Listed here are 9 crystals of space group Amm2 with their bulk modulus and shear modulus, calculated at the PET-MAD-S 1.6 level using UPET 0.3.1.

| crystal | bulk modulus (GPa) | shear modulus (GPa) |
|---|---|---|
| V2Si3Ge | 167 | 135.13 |
| Si3PbC4 | 169 | 123.12 |
| HfNbSi4 | 142 | 87.86 |
| TiNbSi4 | 140 | 94.18 |
| Al12SbAsP10 | 75 | 44.60 |
| Zn4TeSeS2 | 62 | 29.78 |
| ZrNbSi4 | 140 | 86.22 |
| TiNbAl4 | 114 | 77.74 |
| BeCd2 | 56 | 25.72 |

Among these crystals, the bulk modulus reaches its maximum of 169 GPa for Si3PbC4 and its minimum of 56 GPa for BeCd2. Where one crystal has a higher shear modulus than another, its bulk modulus is in most cases higher too. Compared with Si3PbC4, V2Si3Ge has a higher shear modulus, 135.13 GPa against 123.12 GPa. Its bulk modulus, however, is lower: 167 GPa for V2Si3Ge and 169 GPa for Si3PbC4. Averaged over the 5 crystals that contain silicon, the bulk modulus is 152 GPa. For the rest of the table, the mean is 77 GPa.